## Comparison of crystals of four elements by band gap and volume per atom

We calculated the band gap and volume per atom of 12 crystals of four elements with r2SCAN+D3(BJ) in GPAW and list the results below. The column of mean atomic mass is fixed by the composition and does not depend on the calculations.

| crystal | structure | mean atomic mass (u) | band gap (eV) | volume per atom (Å³) |
|---|---|---|---|---|
| ReMo3Te4S4 | Pm | 93 | 0.00 | 21.2 |
| CsPbIF2 | P4/mmm | 101 | 2.35 | 31.9 |
| ReMoP2I2 | Pmc2_1 | 100 | 0.00 | 22.6 |
| AlB5P2N4 | Amm2 | 17 | 0.00 | 11.9 |
| CsGeI2Br | P4/mmm | 108 | 0.49 | 38.8 |
| GaTlAsP | Pmm2 | 95 | 0.00 | 24.7 |
| AgBiSCl2 | Cmcm | 84 | 1.33 | 23.7 |
| AlGa3As2P2 | Cm | 56 | 1.64 | 21.4 |
| ZnHgSeS | P3m1 | 94 | 0.74 | 24.0 |
| KMgBiH6 | P3m1 | 31 | 2.75 | 15.3 |
| Zr2TiSe5S | Cm | 73 | 0.33 | 23.8 |
| TiTaSnS6 | R3 | 60 | 0.00 | 21.1 |

Crystals with a higher mean atomic mass tend to have a larger volume per atom as well. One departure from this trend concerns ReMo3Te4S4 and Zr2TiSe5S. Although the mean atomic mass of ReMo3Te4S4 is higher (93 u versus 73 u), its volume per atom is smaller (21.2 Å³ versus 23.8 Å³). ReMoP2I2 and ZnHgSeS also break the trend: the mean atomic mass of ReMoP2I2 is higher, at 100 u compared with 94 u, yet its volume per atom is smaller, at 22.6 Å³ compared with 24.0 Å³.